## Table: minimum optical phonon frequency and density of crystals of space group P-6m2

Here you find 12 crystals of space group P-6m2, each with its minimum optical phonon frequency and density. These numbers come from PET-MAD-S 1.6 calculations run in UPET 0.3.1.

```
crystal     min. optical phonon at Γ (cm⁻¹)  density (g/cm³)
LiY6Al                                -48.0              4.2
La2AlAs3                              -37.0              5.6
AlMo4SiN2                              67.7              7.8
Al3Hg                                  24.1              6.6
BaAlGa                                 91.0              4.4
Mg2MoN2F                               84.2              4.7
BaAgBi                                 52.6              7.5
Na2BrN                                 38.8              2.7
Sc2TaBiN4                             -31.8              9.1
Be3GaBi2P                            -210.0              6.4
Na2Be2SbAs                             55.7              3.4
NbRuMoC                                52.8              9.4
```

There is no clear connection between the minimum optical phonon frequency and the density of these crystals. The highest density in the table belongs to NbRuMoC, with 9.4 g/cm³, and the lowest to Na2BrN, with 2.7 g/cm³. Averaged over the 3 crystals that contain bismuth, the density is 7.7 g/cm³. For the remaining crystals the mean is 5.4 g/cm³. In this table, imaginary phonon frequencies are listed as negative values. If you see one, the structure is not stable in the form it was computed in.